# A table of minimum direct gaps for crystals with the rutile structure that contain oxygen

For this table we took 6 crystals with the rutile structure that contain oxygen and ran r2SCAN calculations in the unnamed plane-wave code to get their minimum direct gaps. Before any of this, the crystal structures had been relaxed with PBEsol. The mean atomic mass was simply worked out from each formula and was not part of the calculated results.

\begin{tabular}{lrr}
\hline
crystal & mean atomic mass (u) & minimum direct gap (eV) \\
\hline
SiO2 & 20.03 & 6.37 \\
TiO2 & 26.62 & 2.23 \\
MnO2 & 28.98 & 0.34 \\
GeO2 & 34.88 & 2.31 \\
SnO2 & 50.24 & 1.69 \\
HfO2 & 70.16 & 4.61 \\
\hline
\end{tabular}

SiO2 stood out with the largest minimum direct gap of the set, 6.37 eV, and MnO2 with the smallest minimum direct gap, 0.34 eV. Put side by side, mean atomic mass and minimum direct gap showed no clear relation for these crystals. In the series SiO2 6.37 eV, GeO2 2.31 eV, SnO2 1.69 eV, where only one element changed down a group, the minimum direct gap went down each time.